Table of effective electron mass, formation energy and mean nearest-neighbour distance for crystals that contain copper

The values in the following table are the effective electron mass, formation energy and mean nearest-neighbour distance of 13 crystals that contain copper. I obtained them from r2SCAN calculations carried out in VASP 6.6.1.

| crystal | structure | electron mass (mₑ) | formation energy (eV/atom) | mean nearest-neighbour distance (Å) |
|---|---|---|---|---|
| Y2CuAgO4 | P-3m1 | 1.191 | -2.59 | 2.0221 |
| Sc4Cu3AgO8 | R-3m | 0.671 | -2.59 | 1.9371 |
| Ta2CuO6 | P-42_1m | 1.490 | -2.56 | 1.9192 |
| AlGa3Cu4O8 | C2/m | 0.520 | -1.73 | 1.8846 |
| YGa3Cu4O8 | C2/m | 0.490 | -1.72 | 1.8955 |
| ScCuSeS | Pmm2 | 1.007 | -1.25 | 2.3817 |
| KCuO | I4/mmm | 0.584 | -1.11 | 2.1166 |
| CsCuO | I4/mmm | 0.393 | -1.09 | 2.2239 |
| MgCuAgSiS4 | I-4 | 0.256 | -0.81 | 2.2506 |
| CaCu2GeSe2S2 | C2 | 0.224 | -0.80 | 2.3450 |
| Ga2CuPS2 | I-4m2 | 0.176 | -0.64 | 2.3111 |
| CuSiAsS | R3m | 0.254 | -0.37 | 2.2169 |
| CuCNO | P6_3mc | 0.644 | -0.19 | 1.3499 |

A higher formation energy mostly goes with a smaller effective electron mass in this table. The tendency does not hold for CuCNO and CsCuO: with -0.19 eV/atom the formation energy of CuCNO is higher than the -1.09 eV/atom of CsCuO, while the effective electron mass of CuCNO, 0.644 mₑ, is larger than that of CsCuO, 0.393 mₑ. I compared the 5 crystals that contain sulfur with the remainder. Their mean formation energy is -0.77 eV/atom, that of the others -1.70 eV/atom.